In this example we consider 14 point defects in crystals that contain gallium. For each of them the maximum shift of a host atom, defect formation energy, maximum gap near the Fermi level and outward shift of the neighbours were calculated at the PBEsol level using the unnamed code, and the results are collected in the following table.

| crystal | crystal structure | defect | max. shift of a host atom (Å) | defect formation energy (eV) | max. gap near the Fermi level (eV) | mean outward shift of neighbours (Å) |
|---|---|---|---|---|---|---|
| AlGa2InO6 | Cm | Al-on-Ga antisite (6-fold site), cell of 30 atoms | 0.1 | −2.9 | 1.907 | −0.059 |
| GaInS3 | R3c | Ga-on-In antisite, cell of 40 atoms | 0.1 | 0.1 | 0.292 | −0.105 |
| Al4Ga3AsP6 | R3m | Ga-on-Al antisite (site 3 of 4), cell of 56 atoms | 0.0 | 0.4 | 1.039 | −0.003 |
| Ga2Se3 | I4_1md | Se vacancy (3-fold site), cell of 39 atoms | 1.2 | 1.0 | 1.430 | 0.083 |
| GaInTe2 | – | In vacancy, sheet, cell of 35 atoms | 0.5 | 2.5 | 0.335 | −0.285 |
| AlGa3In2N6 | P3m1 | N vacancy (site 1 of 6), cell of 47 atoms | 0.3 | 2.6 | 0.713 | −0.045 |
| Al2GaInO6 | R3 | Ga-on-Al antisite (site 2 of 2), cell of 40 atoms | 0.1 | 2.8 | 2.996 | 0.057 |
| AlGa2SbP2 | Imm2 | Ga vacancy (next to 4 P), −2.25% biaxial strain in the (001) plane, cell of 29 atoms | 0.2 | 3.1 | 0.652 | −0.228 |
| ScAl2GaN4 | Pm | N vacancy (next to 1 Al, 2 Ga and 1 Sc), cell of 31 atoms | 0.1 | 3.5 | 1.448 | −0.075 |
| Al5Ga3AsP7 | R3m | P vacancy (site 3 of 7), cell of 47 atoms | 0.5 | 3.5 | 0.250 | −0.181 |
| Ga3In4AsP6 | Cm | In vacancy (site 2 of 4), cell of 27 atoms | 0.3 | 4.0 | 0.665 | −0.261 |
| GaIn3O6 | R3 | O vacancy (site 2 of 2), cell of 39 atoms | 0.3 | 4.1 | 1.034 | −0.009 |
| GaAlP2 | I-42d | Al vacancy, cell of 31 atoms | 0.1 | 4.8 | 1.217 | −0.124 |
| Al2Ga2SnO8 | C2/m | Al vacancy, cell of 38 atoms | 0.3 | 12.5 | 2.410 | 0.151 |

The defect formation energy ranges from −2.9 eV for the Al-on-Ga antisite in AlGa2InO6 to 12.5 eV for the Al vacancy in Al2Ga2SnO8. The maximum shift of a host atom does not follow the defect formation energy in any clear way here.

The defects considered here are neutral, and their energies refer to atoms exchanged with the pure elements.